The table below lists the mean nearest-neighbour distance, elastic constant C13, c-axis lattice thermal conductivity at 300 K and shear modulus of 11 crystals that contain antimony, calculated with PBEsol in the unnamed code.

| crystal | mean nearest-neighbour distance (Å) | C13 (GPa) | c-axis lattice thermal conductivity at 300 K (W/(m K)) | shear modulus (GPa) |
|---|---|---|---|---|
| In7Sb6As (R3m) | 2.78 | 26 | 7.72 | 21.0 |
| In2SbAs (P3m1) | 2.69 | 28 | 8.35 | 22.0 |
| AlIn2Sb2As (P3m1) | 2.68 | 29 | 7.84 | 23.2 |
| AlGaIn2Sb4 (P-4m2) | 2.71 | 35 | 10.03 | 23.5 |
| AlGaIn2Sb4 (R3m) | 2.70 | 26 | 8.98 | 23.6 |
| Ga3In2Sb5 (R3m) | 2.68 | 26 | 7.08 | 24.8 |
| In4SbAsP2 (I-42m) | 2.61 | 45 | 12.89 | 26.7 |
| Zn2SiGeSb4 (I-4) | 2.60 | 41 | 14.12 | 30.5 |
| Al2GaSbAs2 (P3m1) | 2.49 | 33 | 18.77 | 34.8 |
| Ga4SbAs2P (R3m) | 2.44 | 32 | 14.76 | 38.3 |
| GaB2SbAs2 (P3m1) | 2.14 | 39 | 31.35 | 69.5 |

As a rule, a higher c-axis lattice thermal conductivity at 300 K goes with a higher elastic constant C13 in this table, with some exceptions. Compare Al2GaSbAs2 and In4SbAsP2: the c-axis lattice thermal conductivity at 300 K is higher for Al2GaSbAs2 (18.77 W/(m K), against 12.89 W/(m K)), but the elastic constant C13 is lower (33 GPa, against 45 GPa). A further case is AlGaIn2Sb4 (R3m) compared with AlIn2Sb2As. Their c-axis lattice thermal conductivity at 300 K values are 8.98 W/(m K) and 7.84 W/(m K), so the higher c-axis lattice thermal conductivity at 300 K belongs to AlGaIn2Sb4 (R3m), while their elastic constant C13 values are 26 GPa and 29 GPa, which means the elastic constant C13 of AlGaIn2Sb4 (R3m) is lower.